# Mean nearest-neighbour distance and formation energy in crystals that contain sulfur

The following table contains the mean nearest-neighbour distance and formation energy of 16 crystals that contain sulfur. None of the values are measured. They were obtained from calculations with PET-MAD-S 1.6 in UPET.

| crystal | mean nearest-neighbour distance (Å) | formation energy (eV/atom) |
|---|---|---|
| CdSn3S4 (R-3m) | 2.848 | -0.50 |
| CdPb2S3 (Immm) | 2.804 | -0.70 |
| Cs2Pd2PtS4 (Fmmm) | 2.651 | -0.92 |
| BaCu2S2 (I4/mmm) | 2.564 | -1.15 |
| ZnS (NiAs type) | 2.541 | -0.70 |
| MgCd3SeS3 (P3m1) | 2.538 | -1.01 |
| ZnCd2SeS2 (I-4m2) | 2.473 | -0.84 |
| Ti2MoSnS8 (C2/m) | 2.439 | -1.02 |
| Zn4TeSe2S (Pmm2) | 2.426 | -0.82 |
| ZnCd2SeS2 (Imm2) | 2.425 | -0.86 |
| AgPbAsS3 (P2_1/c) | 2.417 | -0.37 |
| BeAu4S6 (R-3m) | 2.395 | -0.13 |
| GaCd2AgS4 (Pmn2_1) | 2.380 | -0.75 |
| Zn4TeS3 (Amm2) | 2.377 | -0.85 |
| Zn5SeS4 (I-4m2) | 2.350 | -0.99 |
| AlGaAg2S4 (Aem2) | 2.301 | -0.73 |

In this table, the mean nearest-neighbour distance and the formation energy show no clear relation to each other. Of all the entries, BaCu2S2 shows the lowest formation energy and BeAu4S6 the highest, with values of -1.15 eV/atom and -0.13 eV/atom respectively. The crystals Zn4TeSe2S and AgPbAsS3 have nearly the same mean nearest-neighbour distance (2.426 Å and 2.417 Å), but clearly different values of formation energy (-0.82 eV/atom and -0.37 eV/atom).